The distance to the site's neighbours and change in volume per atom of 13 arsenic-doped crystals that contain selenium are given in the table below. None of these values is measured: each was calculated with PBE+D3(BJ) in the unnamed plane-wave code.

```
crystal     crystal structure                                                                defect  mean distance to neighbours (Å)  change in volume (%)
Mo2Te3Se                 P3m1                                            As-doped, cell of 24 atoms                             2.54                  -1.0
BiSbTe2Se                 R3m                                            As-doped, cell of 35 atoms                             2.96                  -0.8
Ga2In2Se3S               P3m1                                            As-doped, cell of 32 atoms                             2.47                  -0.4
Ga4TeSe3                 P3m1  As-doped, +2.4% biaxial strain in the (0001) plane, cell of 32 atoms                             2.46                  -1.1
VSe2                CdI2 type  As-doped, +1.5% biaxial strain in the (0001) plane, cell of 24 atoms                             2.50                  -1.4
GaIn3Se2S2               P3m1                                            As-doped, cell of 32 atoms                             2.59                  -0.1
Ti3SeS5                  P3m1                                            As-doped, cell of 36 atoms                             2.58                  -0.3
Zr3Se4S2                P-3m1                                            As-doped, cell of 36 atoms                             2.66                  -0.7
Ga2TeSe                 P-6m2                                            As-doped, cell of 32 atoms                             2.43                  -2.2
Sb4Te3Se3                  Pm                                            As-doped, cell of 40 atoms                             2.96                  -1.8
ScVSe2S2                 P3m1                                            As-doped, cell of 24 atoms                             2.50                   0.9
W2Te3Se                    Pm                                            As-doped, cell of 24 atoms                             2.61                  -1.3
In8TeSe6S                 R3m                                            As-doped, cell of 32 atoms                             2.60                  -0.7
```

The change in volume per atom is largest for As-doped ScVSe2S2, at 0.9 %, and smallest for As-doped Ga2TeSe, at -2.2 %. No clear trend links the change in volume per atom to the distance to the site's neighbours in this set of results. Taking the 6 crystals that contain sulfur on their own gives a mean change in volume per atom of -0.2 %, while the rest of the table averages -1.4 %.